## Crystals that contain oxygen: calculated effective electron mass and band gap

We report the effective electron mass and band gap of 11 crystals that contain oxygen. Each value was calculated with revTPSS, as implemented in VASP. All structures used here were relaxed beforehand with PBE.

| crystal | structure | electron mass (mₑ) | band gap (eV) |
|---|---|---|---|
| WPb2O5 | Pnma | 0.75 | 1.63 |
| CdSn2O5 | Cmcm | 0.17 | 0.39 |
| ZrHf3O8 | P-1 | 1.03 | 4.52 |
| ZnSn2O5 | Cmcm | 0.20 | 0.89 |
| Li2Hf2O5 | P4/mmm | 0.49 | 1.78 |
| Y2TaNbO8 | C2 | 3.34 | 3.78 |
| Sn3PO4F3 | R3 | 0.85 | 3.99 |
| Ga2Cd3SnO8 | Cm | 0.13 | 0.41 |
| Li2V3MnO8 | R3m | 1.89 | 0.42 |
| KLiTaNbO6 | R3 | 0.85 | 2.64 |
| MgZn2O3 | P3m1 | 0.19 | 1.14 |

A larger band gap is, in most cases, accompanied by a larger effective electron mass. The trend does not hold for Li2Hf2O5 and Li2V3MnO8. Although the band gap of Li2Hf2O5 is larger (1.78 eV compared with 0.42 eV), its effective electron mass is smaller, at 0.49 mₑ against 1.89 mₑ.

The comparison of ZrHf3O8 with Y2TaNbO8 gives another counterexample. Of the two, ZrHf3O8 has the larger band gap, 4.52 eV against 3.78 eV. Its effective electron mass, however, is smaller than that of Y2TaNbO8, 1.03 mₑ against 3.34 mₑ. The effective electron mass spans from 0.13 mₑ for Ga2Cd3SnO8 to 3.34 mₑ for Y2TaNbO8.